## Effective electron mass and band gap of crystals of three elements

For 7 crystals of three elements, we calculated the effective electron mass and band gap. The calculations used revPBE and were carried out in PySCF 2.15.1. Before these calculations, the structures had already been relaxed with PBEsol.

```
crystal,structure,electron mass (mₑ),band gap (eV)
HfSnO3,cubic perovskite,0.25,1.8
Cs4Br3Cl,Im-3m,0.32,5.0
Cs4BrCl3,Im-3m,0.37,5.4
Y2Se2O,Pnma,0.43,1.7
Sc5AlN6,P-6m2,0.46,0.8
TiSiC2,P-4m2,0.51,0.4
Nb2Pd3Se8,Pbam,0.51,0.5
```

In most cases, the crystals with the larger band gap show the smaller effective electron mass. Cs4BrCl3 and HfSnO3 go against this tendency. Cs4BrCl3 has the larger band gap, 5.4 eV against 1.8 eV. Yet its effective electron mass is larger, 0.37 mₑ against 0.25 mₑ. Of all the crystals here, Cs4BrCl3 has the largest band gap, at 5.4 eV. TiSiC2 has the smallest, at 0.4 eV. revPBE tends to underestimate band gaps compared with measurements.